Below are 9 crystals of three elements. For each, elastic constant C44, density and minimum optical phonon frequency were computed with MACE-MPA-0 in MACE.

```
crystal,structure,C44 (GPa),density (g/cm³),min. optical phonon at Γ (cm⁻¹)
Co3MoGe4,R3,79.3,8.8,105.33
In4SbAs3,P-43m,27.4,5.3,47.81
TiIn3O6,R3,50.8,6.4,105.27
Ni3RuSi8,P4/mmm,58.8,5.0,84.78
B5As2P3,R3m,83.5,3.9,100.07
SiSn2Pb,R3m,8.0,6.0,29.62
GdLuIn2,Heusler,34.8,8.8,73.70
ZrV3N4,Pm-3m,67.9,6.4,-129.47
In2Ni3Sn,P6/mmm,41.3,8.3,77.89
```

Elastic constant C44 and density show no clear relation in this table.

A minus sign on a frequency means the frequency is imaginary. The structure is then unstable in this form.